Here we give the defect formation energy and maximum shift of a host atom for 12 nitrogen interstitials. These are calculated values, obtained with r2SCAN in VASP 6.6.1.

| crystal | crystal structure | defect | defect formation energy (eV) | max. shift of a host atom (Å) |
|---|---|---|---|---|
| LiC6 | P6/mmm | N interstitial, cell of 43 atoms | 5.2 | 0.611 |
| MgSiN2 | I-42d | N interstitial, cell of 33 atoms | 4.3 | 0.629 |
| ScInN2 | Amm2 | N interstitial, cell of 25 atoms | 3.5 | 0.588 |
| Hf2TiC3 | P-3m1 | N interstitial, cell of 25 atoms | 3.3 | 0.201 |
| RuAs2 | Pnnm | N interstitial, cell of 25 atoms | 3.1 | 0.263 |
| Rh | fcc | N interstitial, cell of 28 atoms | 1.8 | 0.101 |
| KH2N | P2_1/m | N interstitial, cell of 33 atoms | 1.6 | 1.039 |
| NaH2N | Fddd | N interstitial, cell of 33 atoms | 1.6 | 0.947 |
| Y3ScIn2N6 | Pmmm | N interstitial, cell of 25 atoms | 1.5 | 0.641 |
| Pd | fcc | N interstitial, cell of 28 atoms | 1.3 | 0.055 |
| IrSi2 | fluorite | N interstitial, cell of 49 atoms | 0.9 | 0.593 |
| TaVN | P4/nmm | N interstitial, cell of 25 atoms | -1.0 | 0.311 |

Across the table, the maximum shift of a host atom does not follow the defect formation energy in any obvious way. At the two ends of the defect formation energy range stand the N interstitial in LiC6, at the top with 5.2 eV, and the N interstitial in TaVN, at the bottom with -1.0 eV.